# Volume per atom and net spin moment per atom for crystals of three elements

For 17 crystals of three elements, the volume per atom and net spin moment per atom were calculated in VASP with PBE. The results are tabulated here.

```
crystal,volume per atom (Å³),net moment per atom (μB)
ZnGaFe6 (P2/m),12.2,1.7
MnCdS2 (R3m),24.1,1.2
Nb2Co9Mo (P6_3mc),12.3,0.9
GdCo4B4 (P4_2/nmc),9.8,0.8
Ta5Fe4Sn4 (I4/m),17.9,0.7
MnAs2O6 (P-31m),10.9,0.6
Li2Fe3B2 (Pbam),9.4,0.5
Sr2Mn3P4 (Ibam),18.8,0.4
MnCoB8 (P2/m),7.2,0.1
Al3Co2Cu3 (P-6m2),13.2,0.0
Ta2Co3Si (P6_3/mmc),12.8,0.0
Ni5W6Mo4 (P4_2/mnm),14.2,0.0
CaCr4Au (P2_1/m),16.4,0.0
ScCrB4 (Pbam),9.0,0.0
Zr3HfCo2 (Fd-3m),18.5,0.0
VFe6Ge6 (P6/mmm),13.4,0.0
LiCrO2 (C2/m),8.8,0.0
```

No trend links the volume per atom to the net spin moment per atom among the listed crystals.